We calculate the net spin moment per atom and mean nearest-neighbour distance of 10 films with (010) faces with PBEsol, running the unnamed code, and collect the results in this table.

| crystal | crystal structure | film | net moment per atom (μB) | mean nearest-neighbour distance (Å) |
|---|---|---|---|---|
| Fe5Ni(010) | Cmmm | 3.9 Å | 2.34 | 2.3810 |
| CoRh(010) | Amm2 | 5.5 Å | 1.18 | 2.4505 |
| MnCrAs2(010) | Pmc2_1 | 18.2 Å | 0.87 | 2.3507 |
| Na2MnCl4(010) | Pbam | 11.8 Å | 0.71 | 2.5424 |
| CoNiRu(010) | P2_1/m | 5.1 Å | 0.69 | 2.3915 |
| MnFeP2(010) | Pmn2_1 | 10.4 Å | 0.48 | 2.2323 |
| FeNiB2(010) | Amm2 | 7.1 Å | 0.28 | 1.9242 |
| Ba3IrO6(010) | C2/m | 12.0 Å | 0.28 | 2.1277 |
| Ti2Ru2SeO7(010) | – | 13 Å, Se at the surface | 0.12 | 1.9400 |
| CrW2MoN4(010) | Cm | 5.7 Å | 0.03 | 2.0147 |

The data show a tendency for the net spin moment per atom to follow the mean nearest-neighbour distance, so crystals with a larger mean nearest-neighbour distance mostly show a larger net spin moment per atom. Na2MnCl4(010) breaks the pattern relative to Fe5Ni(010). Its mean nearest-neighbour distance is larger (2.5424 Å against 2.3810 Å), while its net spin moment per atom is smaller (0.71 μB against 2.34 μB). Fe5Ni(010) and CoNiRu(010) match closely in mean nearest-neighbour distance (2.3810 Å against 2.3915 Å) and still differ clearly in net spin moment per atom (2.34 μB against 0.69 μB). The mean nearest-neighbour distance ranges from 1.9242 Å for FeNiB2(010) to 2.5424 Å for Na2MnCl4(010).